### Calculated surface energy, electron affinity and band gap for films with (010) faces

For 15 films with (010) faces, we compute the surface energy, electron affinity and band gap with PBEsol, using the unnamed code, and collect the results in the table below.

```
crystal,crystal structure,film,surface energy (J/m²),electron affinity (eV),band gap (eV)
BaZnF4(010),Cmc2_1,7.3 Å,0.3,2.7,4.6
KCSN(010),Pbcm,6.6 Å,0.2,1.8,4.3
CsCN(010),Amm2,8.6 Å,0.1,1.4,4.3
Na5LiC6(010),Imm2,12.1 Å,0.4,1.4,3.3
AlGa4SbAs4(010),Cm,4.1 Å,0.6,3.7,1.5
ZnGaAgSe3(010),Cm,10.0 Å,0.3,4.2,1.3
Sc2Ge2Te4Se(010),Cm,5.8 Å,0.2,3.8,1.2
SrZnO2(010),Pnma,5.0 Å,1.5,2.9,1.2
Mg6Se5S(010),C2/m,17.2 Å,0.8,3.8,1.1
Zn2CdHg2Te5(010),Imm2,8.9 Å,0.2,4.1,0.9
Ge2SnTe2Se(010),Cm,6.3 Å,0.4,4.3,0.4
AlIn2Cu3O6(010),C2/m,14.2 Å,1.1,3.8,0.4
HgP4(010),P2_1/c,7.8 Å,0.7,4.5,0.3
Sc2GeTe3Se(010),Imm2,8.7 Å,0.4,4.2,0.3
Al4GaAs5(010),Cm,6.0 Å,0.8,5.1,0.2
```

- The electron affinity and the band gap mostly move in opposite directions: a larger electron affinity usually comes with a smaller band gap.
- The trend breaks for ZnGaAgSe3(010) and AlIn2Cu3O6(010). Although the electron affinity of ZnGaAgSe3(010) is larger (4.2 eV, compared with 3.8 eV for AlIn2Cu3O6(010)), the band gap of ZnGaAgSe3(010) is larger (1.3 eV, compared with 0.4 eV).
- Taking the 3 crystals that contain carbon as one group, we obtain a mean electron affinity of 1.5 eV. The other crystals give 3.9 eV.